Calculated mean nearest-neighbour distance, formation energy, minimum direct gap and density of crystals that contain iodine

We list below the mean nearest-neighbour distance, formation energy, minimum direct gap and density of 14 crystals that contain iodine. None of these numbers is measured: all come from PBE+D3(BJ) calculations run in Quantum ESPRESSO.

| crystal | structure | mean nearest-neighbour distance (Å) | formation energy (eV/atom) | minimum direct gap (eV) | density (g/cm³) |
|---|---|---|---|---|---|
| BiI3 | P-3 | 3.09 | -0.773 | 2.5 | 5.426 |
| Cu2ICl | P4mm | 2.47 | -0.300 | 0.9 | 5.603 |
| HgIF | P-4m2 | 2.54 | -0.960 | 0.6 | 7.176 |
| Sb2Te2ICl | P3m1 | 2.99 | -0.447 | 0.6 | 5.580 |
| SiPI | Ima2 | 2.34 | 0.015 | 0.8 | 3.560 |
| HgIBr | P-4m2 | 2.75 | -0.605 | 0.9 | 6.178 |
| BiTeI | P3m1 | 3.12 | -0.508 | 1.1 | 6.921 |
| CaPb2I6 | P3m1 | 3.20 | -1.279 | 2.3 | 5.471 |
| Li4I3Cl | P3m1 | 2.57 | -1.541 | 4.4 | 3.331 |
| CdHgI4 | C2/m | 3.01 | -0.691 | 1.2 | 6.318 |
| Cd2I3Cl | R-3m | 2.88 | -0.933 | 1.9 | 5.269 |
| ZnCd2I6 | P-3m1 | 2.95 | -0.822 | 1.9 | 5.670 |
| In4I3Cl | P3m1 | 3.06 | -0.627 | 1.4 | 4.918 |
| MgZnI2Br2 | Pmm2 | 2.56 | -1.190 | 2.5 | 4.189 |

In most of the table, the minimum direct gap falls as the formation energy rises, so that a higher formation energy tends to come with a smaller minimum direct gap. One exception: In4I3Cl has a higher formation energy than HgIF (-0.627 eV/atom against -0.960 eV/atom), while its minimum direct gap is larger (1.4 eV against 0.6 eV).